In a series of MACE calculations with MACE-MPA-0, the mean nearest-neighbour distance and in-plane Young's modulus were determined for 7 single layers, and the table summarizes the outcome.

| crystal | mean nearest-neighbour distance (Å) | in-plane Young's modulus (N/m) |
|---|---|---|
| HfS2 | 2.551 | 79 |
| TaS2 | 2.481 | 87 |
| Ga2SeS | 2.431 | 67 |
| WMoS4 | 2.415 | 147 |
| GaS | 2.363 | 81 |
| SnO2 | 2.125 | 110 |
| CuSnO2 | 2.032 | 47 |

At the upper end of the mean nearest-neighbour distance values stands HfS2 with 2.551 Å, and at the lower end stands CuSnO2 with 2.032 Å. In the present set, the mean nearest-neighbour distance varies without any clear dependence on the in-plane Young's modulus.